Using the unnamed code at the PBEsol level, we obtain the basal-plane Drude plasma energy, product of resistivity and mean free path, elastic constant C33 and elastic constant C11 for 15 crystals that contain tungsten. The table below summarizes them.

\begin{tabular}{lrrrrr}
\hline
crystal & structure & basal-plane Drude plasma energy (eV) & resistivity × mean free path (×10⁻¹⁶ Ω m²) & C33 (GPa) & C11 (GPa) \\
\hline
Al3W2 & I4/mmm & 4.765 & 12.153 & 291.4 & 190.74 \\
VWC2 & R3m & 4.953 & 8.833 & 319.9 & 309.89 \\
TiWSi2Ge2 & P4mm & 4.820 & 14.588 & 347.4 & 274.37 \\
Nb2W3 & R-3m & 7.040 & 8.276 & 366.8 & 399.36 \\
TiAlW2 & P4/mmm & 3.494 & 9.886 & 370.4 & 261.65 \\
Ti2Ru3W & P4/mmm & 5.266 & 9.888 & 389.0 & 450.31 \\
W2SiGe & P-6m2 & 3.292 & 18.997 & 408.6 & 298.77 \\
TiIr2W & P4/mmm & 6.721 & 7.274 & 456.8 & 534.14 \\
Ru3WSi2 & P4/mmm & 6.330 & 11.011 & 479.8 & 559.37 \\
W2SiB & P-6m2 & 4.404 & 10.086 & 496.5 & 314.66 \\
Rh2WMo & P4/mmm & 7.526 & 7.500 & 518.0 & 624.24 \\
HfNbWC3 & P3m1 & 4.646 & 12.962 & 538.6 & 572.91 \\
Ta2WN3 & P-62m & 3.907 & 11.819 & 645.9 & 491.74 \\
Ta2WCN2 & P-6m2 & 2.814 & 25.996 & 769.6 & 614.31 \\
TaW2N3 & P-62m & 6.303 & 7.558 & 794.1 & 686.65 \\
\hline
\end{tabular}

Crystals with a higher elastic constant C33 mostly have a higher elastic constant C11 as well. One exception concerns TiAlW2 and VWC2: TiAlW2 has the higher elastic constant C33, 370.4 GPa compared with 319.9 GPa, but its elastic constant C11, 261.65 GPa, is lower than the 309.89 GPa of VWC2. The mean elastic constant C11 is 597.57 GPa among the 3 crystals that contain tantalum and 399.20 GPa among the others. TaW2N3 shows the highest elastic constant C11 in the table (686.65 GPa), while Al3W2 shows the lowest (190.74 GPa).